# Table of crystals that contain molybdenum with computed density and volume per atom

The table below lists density and volume per atom for 7 crystals that contain molybdenum, all calculated with r2SCAN in VASP 6.6.1.

| crystal | structure | density (g/cm³) | volume per atom (Å³) |
|---|---|---|---|
| IrMoSi | half-Heusler | 10.60 | 16.5 |
| Al2Mo3 | P4/mbm | 7.47 | 15.2 |
| Pd3Mo2 | Cmcm | 11.32 | 15.0 |
| HfW2MoSi5 | Cm | 9.90 | 14.6 |
| NbWMoSi6 | Fmm2 | 7.24 | 13.8 |
| NbMoO4 | Pmn2_1 | 6.14 | 11.4 |
| WMoN2 | P6_3/mmc | 12.73 | 10.0 |

Sorting the table by density does not bring the volume per atom into any clear order. In g/cm³, the density is 1.6605 times the mean atomic mass in u divided by the volume per atom in Å³. The density runs from 6.14 g/cm³ for NbMoO4 up to 12.73 g/cm³ for WMoN2.